Computed band gaps for crystals with the cubic perovskite structure that contain oxygen

Here are the band gaps I calculated for 11 crystals with the cubic perovskite structure that contain oxygen, using HSE06 as implemented in VASP 6.6.1. I should add that the structures used here had already been relaxed with r2SCAN. I included the mean atomic mass, though it comes from the formula alone and not from the calculations.

```
crystal  mean atomic mass (u)  band gap (eV)
SrZrO3                     45           4.88
SrRuO3                     47           0.00
CsNbO3                     55           2.48
BaZrO3                     55           4.71
AlBiO3                     57           2.83
PbTiO3                     61           2.72
SrHfO3                     63           5.31
RbTaO3                     63           3.35
NbPbO3                     70           0.00
BaPbO3                     79           0.00
HfPbO3                     87           3.53
```

The band gap and the mean atomic mass do not seem to be connected in any obvious way here. Among the crystals that contain lead, of which there are 4, the mean band gap comes to 1.56 eV. The other crystals have a mean of 3.37 eV.